This table holds the effective electron mass and formation energy of 8 crystals of four elements, calculated with PBE in Quantum ESPRESSO 7.5.

```
crystal	structure	electron mass (mₑ)	formation energy (eV/atom)
BaSrZr2O6	I4mm	0.602	-3.235
ZrHfSi2O8	P2	1.651	-2.874
Rb6ScAlO6	Cm	0.425	-1.926
ScIn3Cu4O8	C2/m	0.529	-1.428
Sc4AlGaN6	Pmmn	0.355	-1.403
Sc2Al2InN5	R-3m	0.424	-1.096
Al3Ga2InN6	Cm	0.212	-0.798
ZnBe3Te2S2	R3m	0.259	-0.580
```

The effective electron mass ranges from 0.212 mₑ for Al3Ga2InN6 to 1.651 mₑ for ZrHfSi2O8. Sorting by formation energy roughly reverses the order by effective electron mass, since higher formation energies tend to come with smaller effective electron masses.

One pair that does not fit is ZrHfSi2O8 (formation energy -2.874 eV/atom, effective electron mass 1.651 mₑ) and BaSrZr2O6 (formation energy -3.235 eV/atom, effective electron mass 0.602 mₑ). The formation energy of ZrHfSi2O8 is higher, and still its effective electron mass is larger. Averaged over the 4 crystals that contain oxygen, the effective electron mass is 0.802 mₑ. For the rest it is 0.312 mₑ.